### Computed values of degree of spin polarisation near the Fermi level, Fermi velocity and maximum atomic spin moment for crystals that contain iron

The following values of degree of spin polarisation near the Fermi level, Fermi velocity and maximum atomic spin moment were computed for 21 crystals that contain iron. All calculations were performed with WC in SIESTA.

```
crystal    structure  degree of spin polarisation (%)  mean Fermi velocity (×10⁵ m/s)  max. spin moment of an atom (μB)
MnFeCoNi        Pmmm                               36                           2.595                             1.816
FeNi3           Pmmm                               69                           2.740                             2.748
GaFe3     Cu3Au type                               37                           2.815                             2.396
FeCo3           Cmmm                               64                           2.936                             2.505
MnFePd2        I-4m2                               49                           3.052                             3.500
FePt       CsCl type                               82                           3.105                             3.036
Fe2Ni      CdI2 type                               58                           3.149                             2.522
FeCo3           Pmmm                               61                           3.151                             2.545
FeCoNiPd        P2/m                               68                           3.229                             2.899
FePt3     Cu3Au type                               36                           3.266                             3.324
TaFe3          Fm-3m                               10                           3.315                             2.523
Fe3Sn          Fm-3m                               45                           3.374                             2.615
SrFeO2        P4/mmm                               68                           3.393                             2.871
FeNi3     Cu3Au type                               59                           3.420                             2.917
Fe3Au     Cu3Au type                               73                           3.449                             2.670
FeNi            R-3m                               58                           3.618                             2.488
FeCoNiPt        Pmmm                               48                           3.657                             2.858
Fe2Ni         I4/mmm                               34                           3.725                             2.513
FePd3           Pmmm                               48                           3.931                             3.246
FeNi          P4/mmm                               42                           4.720                             2.589
FePd          P4/mmm                               61                           4.900                             2.935
```

The highest Fermi velocity in the table is found for FePd, at 4.900 ×10⁵ m/s, and the lowest Fermi velocity for MnFeCoNi, at 2.595 ×10⁵ m/s. The maximum atomic spin moment and the Fermi velocity appear to vary independently of each other in this set. A similar maximum atomic spin moment does not guarantee a similar Fermi velocity. For FeCo3 (Pmmm) and FeNi (P4/mmm), the maximum atomic spin moment is 2.545 μB and 2.589 μB, but the Fermi velocity is 3.151 ×10⁵ m/s and 4.720 ×10⁵ m/s.